The effective electron mass and birefringence of crystals that contain silicon

For 9 crystals that contain silicon, the effective electron mass and birefringence were calculated with PBEsol, using VASP 6.6.1. The table collects the results.

```
crystal	structure	electron mass (mₑ)	birefringence, extraordinary less ordinary index
K2CdSiS4	I-42m	0.3	-0.22
ZnSiO3	R-3c	0.3	-0.03
SiGe3C4	P-43m	0.4	0.00
MgSiO3	R32	0.4	0.01
SiO2	I-42d	0.5	0.00
CaSiF6	Fm-3m	0.6	0.00
Lu2Si2O7	Fd-3m	1.1	0.00
ScTaSi2O8	I-4m2	1.7	0.06
ScNbSi2O8	I-4m2	1.9	0.06
```

The 6 crystals that contain oxygen have a mean effective electron mass of 1.0 mₑ, the others one of 0.4 mₑ. In general, the effective electron mass is larger where the birefringence is higher, though not in every case. MgSiO3 and CaSiF6 go against the tendency. With 0.01 against 0.00, the birefringence of MgSiO3 is higher, while its effective electron mass, 0.4 mₑ, is smaller than that of CaSiF6, 0.6 mₑ.